Table of elastic constant C11 and bulk modulus for crystals that contain titanium

6 crystals that contain titanium listed. Their elastic constant C11 and bulk modulus were calculated with r2SCAN, run in the unnamed code.

| crystal | C11 (GPa) | bulk modulus (GPa) |
|---|---|---|
| BaTiSe3 (cubic perovskite) | 101.6 | 66.05 |
| BaTiS3 (cubic perovskite) | 133.9 | 80.25 |
| BaTiO3 (R3m) | 260.5 | 114.79 |
| BaSrTi2O6 (R3m) | 283.4 | 130.43 |
| SrTiO3 (R3m) | 309.8 | 153.45 |
| BaTiO3 (cubic perovskite) | 315.3 | 180.91 |

Ranking by elastic constant C11 matches ranking by bulk modulus for every crystal. Series with one element swapped down its group: BaTiO3 (cubic perovskite) 180.91 GPa, BaTiS3 80.25 GPa, BaTiSe3 66.05 GPa. Each step lowers bulk modulus.